For 8 crystals that contain silver, I calculated the extinction coefficient at 193 nm and mean nearest-neighbour distance with r2SCAN, using VASP. The values are collected below.

| crystal | extinction coefficient at 193 nm | mean nearest-neighbour distance (Å) |
|---|---|---|
| ScInAg2S4 (P2/m) | 1.695 | 2.4121 |
| Ag4TeSe3S2 (Cm) | 1.607 | 2.6514 |
| ScAg2SbS4 (P2/m) | 1.685 | 2.6751 |
| AlGaAg2Se4 (I-4) | 1.824 | 2.4650 |
| AlGa2Ag3S6 (P31c) | 1.807 | 2.4187 |
| ScAgS2 (I-42d) | 1.186 | 2.4787 |
| CuAgHgSiSe4 (I-4) | 1.594 | 2.4075 |
| Ag4TeS5 (I4/m) | 1.698 | 2.6176 |

Within this table, knowing the mean nearest-neighbour distance of a crystal tells one little about its extinction coefficient at 193 nm. ScAgS2 shows the lowest extinction coefficient at 193 nm (1.186), and AlGaAg2Se4 the highest (1.824).